We calculated the volume per atom and density of states near the Fermi level of 12 crystals that contain phosphorus using LDA as implemented in SIESTA 5.4.2. The table below collects the values.

| crystal | volume per atom (Å³) | DOS within 0.2 eV of the Fermi level (states/eV per atom) |
|---|---|---|
| TiBPN (P-6m2) | 11.7 | 0.2 |
| WMo4As4P (Cm) | 15.5 | 0.5 |
| Sb2PBrO (P4/nmm) | 21.4 | 0.2 |
| HfTiCuP3 (Pmm2) | 14.7 | 0.4 |
| Au3PS4 (I-42m) | 20.1 | 0.1 |
| WPBr (P-6m2) | 17.5 | 0.8 |
| Sb2POF (P4/nmm) | 16.8 | 0.1 |
| BaNi2AsP (I4mm) | 17.9 | 0.7 |
| NbP (Pnma) | 15.7 | 0.4 |
| In2W2SiP (Amm2) | 18.1 | 0.5 |
| WMoP2Br2 (P-6m2) | 17.5 | 0.9 |
| VPO4 (Cmmm) | 8.4 | 0.4 |

At one end of the range was Sb2PBrO, with a volume per atom of 21.4 Å³. At the other was VPO4, with 8.4 Å³. The volumes per atom did not follow the densities of states near the Fermi level in any evident way. Averaged over the 3 crystals that contain bromine, the volume per atom came to 18.8 Å³. For the others it was 15.4 Å³. LDA usually gives volumes slightly smaller than measured ones, and so densities slightly too high.